Below are rev-vdW-DF2 values of density of states near the Fermi level, formation energy and density for 9 crystals that contain selenium, all calculated with VASP.

| crystal | structure | DOS within 0.2 eV of the Fermi level (states/eV per atom) | formation energy (eV/atom) | density (g/cm³) |
|---|---|---|---|---|
| Zr2TiSe6 | C2/m | 0.175 | −1.28 | 5.4 |
| TiVPtSe6 | P3m1 | 0.415 | −0.71 | 6.7 |
| Cd2SeS | Amm2 | 0.058 | −0.43 | 5.9 |
| MoSn2Se4S2 | P-3m1 | 0.234 | −0.36 | 5.7 |
| Re2Se3S | Cm | 0.403 | −0.35 | 8.7 |
| MoSnSe4 | P3m1 | 0.301 | −0.28 | 6.3 |
| WGeSe4 | P2/m | 0.395 | −0.24 | 7.0 |
| NiSe | zinc blende | 1.017 | −0.19 | 6.1 |
| CoPSe3 | R-3 | 0.247 | −0.19 | 5.5 |

The density is usually higher where the density of states near the Fermi level is higher. Exceptions exist. One is NiSe, whose density of states near the Fermi level of 1.017 states/eV per atom is higher than the 0.395 states/eV per atom of WGeSe4, while its density of 6.1 g/cm³ is lower than the 7.0 g/cm³ of WGeSe4.

CoPSe3 and Cd2SeS likewise deviate from the trend. With 0.247 states/eV per atom, the density of states near the Fermi level of CoPSe3 is higher than the 0.058 states/eV per atom of Cd2SeS, but the density of CoPSe3 is lower: 5.5 g/cm³ against 5.9 g/cm³. The density is highest for Re2Se3S, at 8.7 g/cm³, and lowest for Zr2TiSe6, at 5.4 g/cm³.